Below are degree of spin polarisation near the Fermi level, density of states near the Fermi level and net spin moment per atom for 9 crystals that contain hafnium. These are calculated values, obtained with PBEsol in SIESTA. Structures were taken from an earlier relaxation with PBE. Mean atomic masses are given from the formula and are not calculation results.

| crystal | structure | degree of spin polarisation (%) | mean atomic mass (u) | DOS within 0.2 eV of the Fermi level (states/eV per atom) | net moment per atom (μB) |
|---|---|---|---|---|---|
| ScHf2V | Pmm2 | 18 | 113.22 | 1.128 | 0.3 |
| Hf4Cr2BN | P-3m1 | 4 | 105.35 | 0.859 | 0.6 |
| HfCrN | Cmmm | 12 | 81.50 | 0.787 | 0.3 |
| HfTiFe2H2 | Amm2 | 15 | 56.68 | 0.772 | 0.1 |
| HfTiNbO6 | Imm2 | 21 | 46.14 | 0.714 | 0.0 |
| HfVGe2 | R-3m | 42 | 93.67 | 0.680 | 0.2 |
| HfCrC2 | R-3m | 57 | 63.63 | 0.625 | 0.4 |
| HfTi2Cr2N5 | R3m | 15 | 44.83 | 0.366 | 0.4 |
| Sr2HfRuO6 | I4/m | 94 | 55.08 | 0.280 | 0.2 |

In most cases, the crystal with the higher degree of spin polarisation near the Fermi level has the lower density of states near the Fermi level. The tendency does not hold for HfTiNbO6 and HfTi2Cr2N5. Here HfTiNbO6 has the higher degree of spin polarisation near the Fermi level, 21 % against 15 %, but a higher density of states near the Fermi level, 0.714 states/eV per atom against 0.366 states/eV per atom.